### Data set on crystals of the CsCl type: Young's modulus, lattice parameter a and density of states near the Fermi level

For 8 crystals of the CsCl type, the Young's modulus, lattice parameter a and density of states near the Fermi level were computed with SCAN using VASP 6.6.1, and the results are collected in the following table.

```
crystal,Young's modulus (GPa),a (Å),DOS within 0.2 eV of the Fermi level (states/eV per atom)
ZrRu,243.98,3.26,0.2
CdAg,49.83,3.33,0.2
MgAg,96.05,3.27,0.3
CuPd,147.42,2.97,0.9
AlPd,175.42,3.03,0.3
ScAg,99.29,3.39,0.7
CaPd,48.83,3.50,0.3
HfRu,288.50,3.20,0.2
```

The lowest Young's modulus was calculated for CaPd, 48.83 GPa, whereas HfRu reaches the highest Young's modulus in the set, 288.50 GPa. The Young's moduli roughly run against the lattice parameters a, with the lower Young's moduli found mostly among the crystals of larger lattice parameter a. Compare ZrRu and CuPd: the lattice parameter a is larger for ZrRu (3.26 Å against 2.97 Å), whereas the Young's modulus of ZrRu is higher (243.98 GPa against 147.42 GPa). This does not follow the tendency. For ZrRu and MgAg, the lattice parameters a agree closely (3.26 Å and 3.27 Å), while the Young's modulus is 243.98 GPa for the first and 96.05 GPa for the second. A mean Young's modulus of 81.72 GPa is obtained for the 3 crystals that contain silver, compared with 180.83 GPa for the others.